Calculations with PBEsol in VASP give the volume per atom and band gap shown here. The set holds 12 crystals of space group P1.

| crystal | volume per atom (Å³) | band gap (eV) |
|---|---|---|
| NaLi3B4O8 | 10.4 | 4.84 |
| Na3LiVInO6 | 14.5 | 2.58 |
| Sc4AlGa2BN8 | 10.7 | 1.42 |
| Si3GeP4SeO | 19.7 | 0.72 |
| Al2GaInSbAs3 | 25.5 | 0.56 |
| Y2Sc4AlGaN8 | 11.5 | 0.44 |
| ZrCdAu6Se4S2 | 23.5 | 0.36 |
| AlGa2In2As5 | 24.8 | 0.36 |
| HfV3Se8 | 20.0 | 0.00 |
| Al3Ga2In6BSb12 | 30.6 | 0.00 |
| Al3GaIn6B2Sb12 | 29.6 | 0.00 |
| CuAg3Ge2S6 | 20.6 | 0.00 |

Split the table in two. The 3 crystals that contain oxygen average 2.71 eV in band gap, the others 0.35 eV. Look at band gap and volume per atom side by side. A larger band gap usually comes with a smaller volume per atom. One exception is Al2GaInSbAs3 compared with HfV3Se8. The band gap of Al2GaInSbAs3 is larger (0.56 eV against 0.00 eV). Its volume per atom, 25.5 Å³, is still larger than the 20.0 Å³ of HfV3Se8.